**Calculated band gaps for crystals that contain sulfur**

Using GPAW, the band gaps of the 9 crystals that contain sulfur collected in this table were computed with HSE06@PBE. Before these calculations, the structures had been relaxed with PBE. Mean atomic masses were obtained from the formulas and are not outputs of the calculations.

```
crystal,structure,mean atomic mass (u),band gap (eV)
Zn2SeS,Ima2,60,2.462
ZnSO4,F-43m,27,6.202
Na2H2SO,Pm,16,3.976
BaCSNCl,P2_1/m,46,5.327
SrSnS3,R3m,61,0.656
Zn3HgSe2S2,Cm,77,1.672
WSiGeS6,P2,53,0.890
Y2SO2,P-3m1,48,4.181
GeSeS,Cc,61,2.797
```

There is a general tendency for the band gap to be smaller where the mean atomic mass is higher. Compared with WSiGeS6, GeSeS has a higher mean atomic mass (61 u vs. 53 u) and still a larger band gap (2.797 eV vs. 0.890 eV), contrary to the trend. Of all entries, SrSnS3 has the smallest band gap at 0.656 eV, whereas ZnSO4 reaches 6.202 eV, the largest band gap listed.